**Crystals that contain palladium, maximum atomic spin moment and formation energy**

I ran PBE calculations in the unnamed code on 11 crystals that contain palladium to get their maximum atomic spin moment and formation energy. The table gives the results.

\begin{tabular}{lrr}
\hline
crystal & max. spin moment of an atom (μB) & formation energy (eV/atom) \\
\hline
MnFePd6 (Fm-3m) & 3.93 & -0.1698 \\
MnZnPd4 (P2\_1/m) & 3.89 & -0.3434 \\
Mn2ZnPd (P4/mmm) & 3.64 & -0.0339 \\
Mn2Fe2Co2PdPt (R3m) & 3.41 & 0.0551 \\
Fe2PdPt5 (Fmmm) & 3.16 & -0.1629 \\
Fe3Co4Pd5 (Pmmm) & 3.11 & -0.0042 \\
Fe4NiPd3Pt4 (P1) & 3.10 & -0.1307 \\
Fe2CoPd (Amm2) & 2.90 & 0.0228 \\
MnFePd (I4mm) & 2.55 & 0.0514 \\
In4Co5NiAgPd (Pmm2) & 1.39 & 0.1777 \\
Mn6FePd (Pm-3) & 1.25 & 0.1631 \\
\hline
\end{tabular}

The highest formation energy here belongs to In4Co5NiAgPd, at 0.1777 eV/atom. At the other end is MnZnPd4, with -0.3434 eV/atom. Crystals with a larger maximum atomic spin moment mostly have a lower formation energy, though not without exceptions. Compare Mn2Fe2Co2PdPt with Fe4NiPd3Pt4: the first has the larger maximum atomic spin moment (3.41 μB against 3.10 μB) and still the higher formation energy (0.0551 eV/atom against -0.1307 eV/atom).